The work function and mean nearest-neighbour distance shown below were computed for 8 films with (001) faces using LDA in CP2K.

| crystal | crystal structure | film | work function (eV) | mean nearest-neighbour distance (Å) |
|---|---|---|---|---|
| In(001) | – | 11 Å, In at the surface | 4.3 | 3.2534 |
| CaLaBi4(001) | – | 9 Å, La at the surface | 3.8 | 3.1052 |
| CaBi2(001) | – | 9 Å, Ca at the surface | 3.9 | 3.0855 |
| GeSb(001) | rock salt | 14.3 Å | 4.5 | 2.7544 |
| MoSi2(001) | – | 8 Å, Si at the surface | 4.6 | 2.4951 |
| Cu(001) | fcc | 3.6 Å | 5.1 | 2.4420 |
| GaAlP2(001) | Pmmn | 7.2 Å | 5.3 | 2.4191 |
| VO2(001) | rutile | 4.2 Å | 5.0 | 1.7894 |

- In terms of mean nearest-neighbour distance, the table spans from VO2(001), at 1.7894 Å, up to In(001), at 3.2534 Å.
- On the whole, the work function is smaller where the mean nearest-neighbour distance is larger, although the trend is not strict.
- An example of an exception is provided by In(001) and CaLaBi4(001). The mean nearest-neighbour distance is larger for In(001) (3.2534 Å) than for CaLaBi4(001) (3.1052 Å), but the work function is larger for In(001), at 4.3 eV against 3.8 eV.